Crystals that contain molybdenum compared by Poisson's ratio and elastic constant C44

Calculated values of Poisson's ratio and elastic constant C44 for 9 crystals that contain molybdenum follow. All runs used PET-OMat-S in UPET 0.3.1.

| crystal | Poisson's ratio | C44 (GPa) |
|---|---|---|
| Ti2NiMo (P4/mmm) | 0.38 | 24.73 |
| VMoSi2C4 (P3m1) | 0.32 | 57.18 |
| NiMoPb2O6 (Fm-3m) | 0.32 | 63.99 |
| Co9Mo (P-6m2) | 0.31 | 80.70 |
| CoMoGe (P-62m) | 0.31 | 101.10 |
| Mo3Ge (Pm-3n) | 0.29 | 108.53 |
| CoCuRhMo (I-4m2) | 0.35 | 117.31 |
| TaCo4Mo (F-43m) | 0.27 | 126.53 |
| WMoSi2Ge2 (P4mm) | 0.19 | 144.35 |

Poisson's ratio and elastic constant C44 mostly move in opposite directions here. Compare CoCuRhMo and Co9Mo: the Poisson's ratio is 0.35 against 0.31, the elastic constant C44 117.31 GPa against 80.70 GPa, so CoCuRhMo combines a higher Poisson's ratio with an elastic constant C44 that is higher. The elastic constant C44 ranges from 24.73 GPa for Ti2NiMo to 144.35 GPa for WMoSi2Ge2.